Listed below are density, minimum optical phonon frequency and transverse speed of sound of 10 crystals that contain oxygen. All values were calculated with rigid-ion Morse using LAMMPS.

```
crystal                    density (g/cm³)  min. optical phonon at Γ (cm⁻¹)  transverse speed of sound (km/s)
SnSiO4 (I-4m2)                        5.26                            43.39                               2.7
MgO (wurtzite)                        2.77                           160.10                               3.2
BaZrO3 (cubic perovskite)             6.21                           134.58                               4.1
Ti2SiSnO8 (Pmmm)                      4.97                          -189.16                               4.7
LiAlCo2O4 (C2/m)                      5.19                           131.30                               4.3
SnO2 (rutile)                         6.97                           171.45                               4.1
Sr2ZrTiO6 (Fm-3m)                     5.18                           -74.22                               4.2
Sr3ZrTi2O9 (P-3m1)                    5.14                           109.09                               4.2
ZrGeO4 (Pmmm)                         5.61                           -97.05                               4.7
ScAlO3 (cubic perovskite)             4.00                          -204.60                               5.2
```

Broadly, transverse speed of sound falls as minimum optical phonon frequency rises. BaZrO3 and SnSiO4 go against this tendency. The minimum optical phonon frequency of BaZrO3 is 134.58 cm⁻¹ and that of SnSiO4 is 43.39 cm⁻¹, but the transverse speed of sound of BaZrO3, 4.1 km/s, is higher than that of SnSiO4, 2.7 km/s. At the ends of the transverse speed of sound range stand SnSiO4, with 2.7 km/s, and ScAlO3, with 5.2 km/s. The table lists some phonon frequencies as negative. These are imaginary frequencies and show that this form of the structure is not stable.